### Computed band gap and formation energy for crystals that contain bromine

Listed below are the band gap and formation energy of 11 crystals that contain bromine, as calculated with PBE using GPAW. The column for the mean atomic mass contains no calculated results, since this quantity is determined by the formula.

```
crystal	mean atomic mass (u)	band gap (eV)	formation energy (eV/atom)
Au3BrCl2 (Immm)	123.6	0.0	0.1267
PdPtBr8 (Imm2)	94.1	0.0	-0.2389
Ag2BrCl (Imma)	82.8	0.7	-0.4126
NaSnHBr2 (P4/mmm)	60.5	0.0	-0.6430
LiAg3Br4 (C2/m)	81.3	1.2	-0.6823
CsRb3H2Br2 (I4/mmm)	68.9	2.8	-0.9606
Cs2LiSbI5Br (Pm)	110.9	0.0	-1.1537
Cs2Pb2I3Br3 (Pmmm)	130.1	1.4	-1.2602
Cs3Rb3Br2O2 (Fmmm)	84.7	0.3	-1.2869
Cs2CdPbBr6 (P4/mmm)	106.5	1.4	-1.3712
LaYBr6 (P-6)	88.4	3.0	-2.0326
```

In general, a higher formation energy is accompanied by a smaller band gap. Counter to this tendency, the band gap of Ag2BrCl (0.7 eV) is larger than that of Cs2LiSbI5Br (0.0 eV), even though the formation energy of Ag2BrCl is higher (−0.4126 eV/atom vs −1.1537 eV/atom). The tendency is also not followed by CsRb3H2Br2 and Cs3Rb3Br2O2. A higher formation energy is computed for CsRb3H2Br2 (−0.9606 eV/atom) than for Cs3Rb3Br2O2 (−1.2869 eV/atom), whereas the band gap of CsRb3H2Br2, 2.8 eV, is larger than that of Cs3Rb3Br2O2, 0.3 eV.